### Crystals that contain vanadium, calculated shear modulus, elastic constant C44 and maximum zone-centre phonon frequency without LO shift

The shear modulus, elastic constant C44 and maximum zone-centre phonon frequency without LO shift below were calculated for 10 crystals that contain vanadium with MACE-MPA-0, using MACE 0.3.16. Unlike the other columns, mean atomic mass is taken from the formula rather than calculated.

```
crystal   structure  shear modulus (GPa)  mean atomic mass (u)  C44 (GPa)  max. phonon at Γ, no LO shift (cm⁻¹)
HfV5CN5        P3m1               114.50                    43      107.4                                493.89
Nb2VCN2      I4/mmm                95.74                    46       53.4                                750.80
VFe3N         Pm-3m                95.46                    46       88.2                                524.76
V3Zn8Pd      P4/mmm                55.87                    65       86.1                                244.59
VMoAs2        P-3m1               111.78                    74      173.2                                272.85
VMoAs2        P-6m2                48.55                    74       40.4                                235.53
HfVMn2      Heusler                65.45                    85       49.9                                241.47
VRu3     Cu3Au type               112.55                    89      148.4                                146.26
VMn2Tl      Heusler                50.70                    91       77.5                                190.69
V3Cd8Pd      P4/mmm                25.40                    97       38.1                                170.79
```

The elastic constant C44 is highest for VMoAs2 (P-3m1), at 173.2 GPa, and lowest for V3Cd8Pd, at 38.1 GPa. The elastic constant C44 is mostly higher where the shear modulus is higher. Against this tendency, the shear modulus of HfV5CN5 exceeds that of VMoAs2 (P-3m1) (114.50 GPa against 111.78 GPa), while its elastic constant C44 is lower: 107.4 GPa against 173.2 GPa.